Below are 10 crystals of two elements. Their minimum direct gaps were calculated using HSE06 as implemented in VASP 6.6.1. All structures were relaxed with r2SCAN+D3(BJ) before these calculations. The mean atomic mass column is derived from the formula and is not a result of the runs.

| crystal | structure | mean atomic mass (u) | minimum direct gap (eV) |
|---|---|---|---|
| AsS | P-3m1 | 53 | 0.356 |
| RuSe2 | Pa-3 | 86 | 1.419 |
| GeC | P6_3/mmc | 42 | 2.076 |
| RuS2 | Pa-3 | 55 | 2.206 |
| HgO | Pnma | 108 | 2.713 |
| CdI2 | P4_2/nmc | 122 | 3.170 |
| CrO3 | Ama2 | 25 | 3.231 |
| HgF | I4/mmm | 110 | 3.473 |
| RuO4 | C2/c | 33 | 3.533 |
| SrO | P4/nmm | 52 | 5.016 |

We see no obvious link between mean atomic mass and minimum direct gap in this set. The minimum direct gap ranges from 0.356 eV for AsS to 5.016 eV for SrO.